We calculated the lattice parameters c of 6 crystals of the AlB2 type with PBE+D3(BJ), using the unnamed plane-wave code, and collected the results in the table. The mean atomic mass column needs no calculation of the crystal. The formula fixes it.

| crystal | c (Å) | mean atomic mass (u) |
|---|---|---|
| TiB2 | 3.18 | 23.2 |
| NbB2 | 3.29 | 38.2 |
| HfB2 | 3.46 | 66.7 |
| ZrB2 | 3.51 | 37.6 |
| YSi2 | 3.89 | 48.4 |
| YGa2 | 4.02 | 76.1 |

As a rule, the larger the lattice parameter c, the higher the mean atomic mass, though not without exceptions. NbB2 and ZrB2 break the rule: ZrB2 has a larger lattice parameter c (3.51 Å against 3.29 Å) and still a lower mean atomic mass (37.6 u against 38.2 u).